Calculated band gaps for crystals that contain germanium

This table holds the calculated band gaps of 12 crystals that contain germanium. The calculations were done in GPAW at the LDA level. The crystal structures had been relaxed with r2SCAN+rVV10 before these calculations. The mean atomic mass is taken from the formula of each crystal rather than from the calculations.

| crystal | structure | mean atomic mass (u) | band gap (eV) |
|---|---|---|---|
| ScGe2BiTe5 | P3m1 | 115.2 | 0.66 |
| GeSb2Te3Se | Pm | 111.1 | 0.18 |
| Ta3Ge2Pb3C4 | P3m1 | 113.1 | 0.00 |
| CdGeO2 | P4/nmm | 54.3 | 1.13 |
| ScGeBi3Te7 | P3m1 | 136.5 | 0.74 |
| Ge2Sn3Pb3C4 | P3m1 | 97.6 | 0.00 |
| GeBi3SbSe7 | P3m1 | 114.5 | 0.26 |
| Ge2Sb2Te5 | P-3m1 | 114.1 | 0.00 |
| Si2GeC3 | P3m1 | 27.5 | 0.00 |
| ScGeBi3Se7 | P3m1 | 108.1 | 0.59 |
| Si3Ge2PbC2 | P3m1 | 57.6 | 0.00 |
| ScGeBi3S7 | P3m1 | 80.7 | 0.85 |

Going down the group in the series ScGeBi3S7 0.85 eV, ScGeBi3Se7 0.59 eV, ScGeBi3Te7 0.74 eV, the band gap does not change in one direction only. The band gap does not follow the mean atomic mass in any clear way in this set. ScGe2BiTe5 and Ta3Ge2Pb3C4 have nearly the same mean atomic mass (115.2 u and 113.1 u), but clearly different values of the band gap: 0.66 eV and 0.00 eV.